### The band gaps of crystals of space group Pmm2 that contain oxygen

Calculated with HSE06 in the unnamed plane-wave code, the band gaps of 6 crystals of space group Pmm2 that contain oxygen are set out below. Before these calculations, the crystal structures were relaxed with r2SCAN. Unlike the other values, the mean atomic mass is fixed by the formula and was not calculated. The calculations do not indicate whether all the crystals can be prepared, and some have so far existed only on paper.

```
crystal    mean atomic mass (u)  band gap (eV)
KLaTi2O6                  36.97           3.42
KLaZr2O6                  45.64           4.78
KLaHf2O6                  63.10           5.16
TiPbBi2O6                 76.90           2.61
ZrPbBi2O6                 81.24           2.06
HfPbBi2O6                 89.96           2.00
```

On the whole, a higher mean atomic mass goes with a smaller band gap. One departure from the tendency involves KLaHf2O6 and KLaTi2O6. Although KLaHf2O6 has the higher mean atomic mass of the two, at 63.10 u against 36.97 u, its band gap of 5.16 eV is larger than the 3.42 eV of KLaTi2O6.